The electron affinity and minimum direct gap below were calculated for 11 films with (110) faces with HSE06+D3(BJ), using VASP. The geometries come from an earlier relaxation with PBE.

| crystal | crystal structure | film | electron affinity (eV) | minimum direct gap (eV) |
|---|---|---|---|---|
| SrTe(110) | rock salt | 11.9 Å | 2.38 | 2.167 |
| Al5Sb2As3(110) | – | 10 Å, Sb at the surface | 4.31 | 1.716 |
| HgSe(110) | zinc blende | 19.9 Å | 5.28 | 0.515 |
| InSb(110) | zinc blende | 11.7 Å | 3.83 | 1.078 |
| CsCl(110) | rock salt | 12.5 Å | 1.12 | 5.261 |
| CuCl(110) | zinc blende | 9.6 Å | 3.77 | 2.701 |
| AlAs(110) | zinc blende | 6.1 Å | 4.90 | 1.190 |
| KBH4(110) | F-43m | 7.1 Å | 1.10 | 6.169 |
| Al5As3P2(110) | – | 10 Å, P at the surface | 4.42 | 1.953 |
| LuN(110) | rock salt | 10.1 Å | 2.11 | 1.616 |
| InAs(110) | zinc blende | 10.9 Å | 4.07 | 1.178 |

By and large, the crystals with the larger electron affinity are those with the smaller minimum direct gap. Against this tendency, the electron affinity of Al5As3P2(110) exceeds that of InSb(110) (4.42 eV against 3.83 eV), while its minimum direct gap is larger: 1.953 eV against 1.078 eV. Of all entries, KBH4(110) has the largest minimum direct gap (6.169 eV) and HgSe(110) the smallest (0.515 eV).